Below are effective hole mass and effective electron mass for 11 crystals of space group P-6m2. They come from calculations with r2SCAN+rVV10, carried out in VASP. Structural relaxation was done beforehand with PBE+D3(BJ). The mean atomic masses were worked out from the formulas alone.

```
crystal  hole mass (mₑ)  electron mass (mₑ)  mean atomic mass (u)
In2SeS            0.252               0.136                    85
GaS               0.415               0.490                    51
B4PN3             0.069               0.069                    15
MoSeS             0.743               0.622                    69
AlB3N4            1.232               0.893                    14
Ga2TeSe           0.160               0.104                    87
AlB3P4            0.575               0.310                    23
WMo3S8            0.668               0.576                    61
Al4PN3            0.203               0.128                    23
GaTlS2            0.214               0.126                    85
AlB3As4           0.493               0.310                    45
```

- The effective electron mass is largest for AlB3N4, with 0.893 mₑ, and smallest for B4PN3, with 0.069 mₑ.
- On the whole, the effective electron mass rises with the effective hole mass: where the effective hole mass is larger, the effective electron mass is mostly larger too.
- Compare AlB3P4 and GaS: effective hole mass 0.575 mₑ and 0.415 mₑ, effective electron mass 0.310 mₑ and 0.490 mₑ. Here the crystal with the larger effective hole mass has the smaller effective electron mass, against the trend.